**Calculated net spin moment per atom and band gap on the k-point mesh for crystals that contain oxygen**

I ran r2SCAN calculations in VASP for 8 crystals that contain oxygen. The table gives their net spin moment per atom and band gap on the k-point mesh. I took structures that had already been relaxed with PBE+U. Gaps under 0.1 eV are given as zero. Mean atomic mass needs no calculation here. The formula alone gives it.

```
crystal             mean atomic mass (u)  net moment per atom (μB)  gap on the k-point mesh (eV)
Cs3Mn8O17 (C2/m)                    39.7                       0.9                           0.0
Li3MgV8O16 (Cm)                     25.3                       0.5                           0.0
NbCrSbO6 (P321)                     40.3                       0.4                           0.0
CaV3NiO10 (P-1)                     27.4                       0.2                           0.7
Sr3Ti4V2O15 (P1)                    33.2                       0.1                           0.0
Sr6V2ZnO12 (C2/m)                   42.1                       0.0                           1.2
VMn2FeO6 (P-1)                      31.3                       0.0                           0.4
Fe2MoO6 (P4_2/mnm)                  33.7                       0.0                           1.3
```

Net spin moment per atom and band gap on the k-point mesh mostly move in opposite directions. Where the net spin moment per atom is larger, the band gap on the k-point mesh is usually smaller. CaV3NiO10 is one case that doesn't fit. Its net spin moment per atom of 0.2 μB is larger than the 0.1 μB of Sr3Ti4V2O15. Its band gap on the k-point mesh of 0.7 eV is larger than the 0.0 eV of Sr3Ti4V2O15.

Keep in mind that these calculations say nothing about whether each crystal can actually be made. A few are known only on paper.